Point defects in crystals that contain zinc compared by maximum gap near the Fermi level, distance to the site's neighbours and change in volume per atom

Here we compare 12 point defects in crystals that contain zinc by their maximum gap near the Fermi level, distance to the site's neighbours and change in volume per atom. The values are not measured but calculated, with PBE in VASP 6.6.1.

| crystal | crystal structure | defect | max. gap near the Fermi level (eV) | mean distance to neighbours (Å) | change in volume (%) |
|---|---|---|---|---|---|
| ZnTe | zinc blende | Se-doped, cell of 32 atoms | 1.0 | 2.531 | -1.3 |
| MgZn2O3 | P3m1 | 5.56% N | 1.2 | 2.022 | 0.6 |
| ZnS | zinc blende | Cl-doped, cell of 32 atoms | 1.9 | 2.613 | 2.7 |
| Cu2ZnSnS4 | I-4 | Ga-doped, cell of 32 atoms | 0.4 | 2.332 | -1.7 |
| Na2ZnSe2 | Ibam | 12.5% N | 1.0 | 1.992 | -4.3 |
| ZnCd2S3 | P3m1 | Ga-doped, cell of 24 atoms | 0.8 | 2.484 | 1.7 |
| Zn2SeS | P3m1 | 16.7% Cl | 0.4 | 2.693 | 1.6 |
| ScZnInO4 | R3m | Sn-doped, cell of 28 atoms | 1.3 | 2.061 | 1.9 |
| MgZnO2 | Pm | Ga-doped, cell of 24 atoms | 1.7 | 2.111 | 2.0 |
| Zn6SeS5 | P3m1 | 5% Cl | 1.3 | 2.597 | 1.7 |
| Zn2CdO3 | P3m1 | Al-doped, cell of 24 atoms | 0.3 | 1.803 | -3.6 |
| CdZnS2 | P-4m2 | 12.5% In | 1.2 | 2.564 | 1.4 |

Of all the crystals listed, Cl-doped ZnS has the largest change in volume per atom (2.7 %) and Na2ZnSe2 with 12.5% N the smallest (-4.3 %). Crystals with a larger maximum gap near the Fermi level mostly have a larger change in volume per atom as well. Not every pair fits, however. For MgZn2O3 with 5.56% N and Ga-doped ZnCd2S3 the maximum gap near the Fermi level is 1.2 eV and 0.8 eV, and the change in volume per atom is 0.6 % and 1.7 %, so the larger maximum gap near the Fermi level here goes with the smaller change in volume per atom.